Calculated band gaps of crystals that contain selenium

Calculations with HSE06 in VASP 6.6.1 gave the band gaps of the 13 crystals that contain selenium in this table. A separate method, PBEsol, was used to relax the structures first. The mean atomic mass follows directly from the formula and is not a calculated value.

| crystal | structure | mean atomic mass (u) | band gap (eV) |
|---|---|---|---|
| Li2Sb2Se3S | P1 | 66 | 0.000 |
| Al2SeO2 | I4/mmm | 33 | 0.000 |
| Pb2SeS | P4mm | 131 | 0.626 |
| Pb4Se3S | I4/mmm | 137 | 0.633 |
| ZrSe2 | P2_1/c | 83 | 0.857 |
| Cd4TeSe3 | Pmm2 | 102 | 1.379 |
| Cd4TeSe3 | P-43m | 102 | 1.452 |
| BaLiAgGeSe4 | I-4 | 80 | 1.528 |
| Zn3CdTe2SeS | Amm2 | 84 | 1.756 |
| Be2Cd4Se3S3 | P3m1 | 67 | 2.021 |
| Rb2Se | antifluorite | 83 | 2.767 |
| Li3TaTe2Se2 | Cc | 77 | 2.779 |
| Cu2Se | Pn-3m | 69 | 2.989 |

Li2Sb2Se3S and Be2Cd4Se3S3 have nearly the same mean atomic mass (66 u and 67 u), but their band gap differs clearly: 0.000 eV against 2.021 eV. The mean atomic mass gives no clear guide to the band gap here.